The table below gives the gap between filled and empty levels and distance to the site's neighbours of 13 point defects in crystals that contain oxygen, which I calculated with r2SCAN+rVV10 in the unnamed plane-wave code.

```
crystal	crystal structure	defect	gap between filled and empty levels (eV)	mean distance to neighbours (Å)
PbO2	Pbcn	Sb-doped, cell of 24 atoms	0.00	2.01
Ti3PbO8	Cmmm	Al-doped, cell of 48 atoms	0.00	1.94
BaSrTi2O6	R3m	Fe-doped, cell of 40 atoms	0.00	1.96
MgZn7O8	Amm2	12.5% N	0.00	1.97
Y3BiO3	C2/m	P-doped, cell of 28 atoms	0.00	2.67
GeSnO4	Cmmm	Sb-doped, cell of 24 atoms	0.00	2.02
ScTaO4	P2/c	Hf-doped, cell of 24 atoms	0.00	2.09
NbAlO4	Pbcn	Hg-doped, cell of 48 atoms	0.00	2.18
Ni2SiO4	spinel	As-doped, cell of 56 atoms	0.68	1.83
ZnAg2SiO4	Pc	Cd-doped, cell of 32 atoms	0.81	2.15
AlAgO2	Pna2_1	Ga-doped, cell of 32 atoms	1.17	1.83
Ba3MoO6	C2/m	Pb-doped, cell of 40 atoms	1.60	2.49
LiNbO3	R-3	S-doped, cell of 40 atoms	3.18	2.39
```

I see no clear relation between distance to the site's neighbours and gap between filled and empty levels in this table.